**Crystals that contain aluminium and their calculated band gap and effective electron mass**

The band gap and effective electron mass given below for 15 crystals that contain aluminium come from calculations with rSCAN in GPAW 26.7.0. The crystal structures had been relaxed beforehand with PBE. The mean atomic mass needs no calculation, as it follows from the formula alone.

\begin{tabular}{lrrrr}
\hline
crystal & structure & mean atomic mass (u) & band gap (eV) & electron mass (mₑ) \\
\hline
AlGaCu2Se4 & I-4 & 67 & 0.8 & 0.106 \\
Al2SbAs & P-4m2 & 63 & 1.0 & 0.155 \\
AlGaSbP & Pmm2 & 62 & 0.5 & 0.161 \\
AlCuSiSe4 & I-4 & 62 & 2.1 & 0.223 \\
Al3SbAs2 & Imm2 & 59 & 1.4 & 0.338 \\
Al4Sb2AsP & Pm & 57 & 1.0 & 0.350 \\
AlGaInP3 & Imm2 & 51 & 1.8 & 0.169 \\
LaLuAl2O6 & R3 & 46 & 5.7 & 4.902 \\
Al4As3P & P-43m & 45 & 1.7 & 0.308 \\
Al2Ga2AsP3 & Fmm2 & 45 & 1.8 & 0.369 \\
Al2InBN4 & Pm & 29 & 2.4 & 0.284 \\
Al5BP6 & Cm & 28 & 1.3 & 0.390 \\
Li2Al2SiGe3O12 & P1 & 25 & 4.3 & 0.452 \\
AlGaBN3 & P3m1 & 25 & 3.8 & 0.355 \\
Al2GaBN4 & Pm & 24 & 4.1 & 0.333 \\
\hline
\end{tabular}

As a rule, though not in every case, the crystals with a higher mean atomic mass are those with a smaller effective electron mass. LaLuAl2O6 and Al2GaBN4 go against this tendency: with a mean atomic mass of 46 u, LaLuAl2O6 exceeds Al2GaBN4 (24 u) in this respect, yet its effective electron mass, 4.902 mₑ, is larger than that of Al2GaBN4, 0.333 mₑ.